This table collects calculated ionisation energy, band gap and electron affinity for 7 single layers, obtained with WC in Quantum ESPRESSO. The structures were not relaxed with the method used here but with r2SCAN.

```
crystal,ionisation energy (eV),band gap (eV),electron affinity (eV)
Ge2Sb2S5,5.53,0.555,5.0
ZnBr2,7.01,3.429,3.6
Sc2Ge2S5,6.07,0.943,5.1
BiSb3Te3Se3,5.22,0.476,4.7
In2Ge2S5,5.92,0.653,5.3
BiSbSe3,5.67,0.563,5.1
Bi2Sb2Te3Se3,5.30,0.361,4.9
```

The ionisation energy and the band gap tend to rise together across the table. Bi2Sb2Te3Se3 and BiSb3Te3Se3 are one exception to this tendency: Bi2Sb2Te3Se3 has the higher ionisation energy (5.30 eV against 5.22 eV), yet its band gap is smaller (0.361 eV against 0.476 eV). Crystals that contain antimony, 4 in number, have a mean band gap of 0.489 eV, while the rest average 1.675 eV.